**Net spin moment per atom and volume per atom for crystals that contain oxygen**

Calculated values of net spin moment per atom and volume per atom for 10 crystals that contain oxygen follow. Method: PBEsol. Program: VASP. The mean atomic mass is not a calculated result. It follows from the formula.

| crystal | structure | net moment per atom (μB) | mean atomic mass (u) | volume per atom (Å³) |
|---|---|---|---|---|
| Na2FeO4 | Cmcm | 0.29 | 23.69 | 13.582 |
| Ti3VO8 | C222 | 0.08 | 26.88 | 11.161 |
| ScFe2RuO6 | R3 | 0.10 | 35.37 | 10.364 |
| VTeO4 | P2_1/c | 0.17 | 40.42 | 12.269 |
| HfTi2WO8 | Pmmm | 0.07 | 48.84 | 11.173 |
| HfTi2WO8 | Cmm2 | 0.13 | 48.84 | 11.133 |
| CeYO3 | P3m1 | 0.20 | 55.40 | 14.097 |
| Ba3Fe2SO5 | P4/mmm | 0.70 | 57.79 | 16.061 |
| GdYO3 | P3m1 | 1.40 | 58.83 | 13.563 |
| LaRu2BiO6 | R32 | 0.20 | 64.60 | 12.005 |

In most cases, the net spin moment per atom is larger where the volume per atom is larger. HfTi2WO8 (Pmmm) has a larger volume per atom than ScFe2RuO6 (11.173 Å³ against 10.364 Å³). Its net spin moment per atom is nevertheless smaller: 0.07 μB against 0.10 μB. Likewise, CeYO3 has a larger volume per atom than GdYO3 (14.097 Å³, 13.563 Å³), and still its net spin moment per atom of 0.20 μB is smaller than the 1.40 μB found for GdYO3.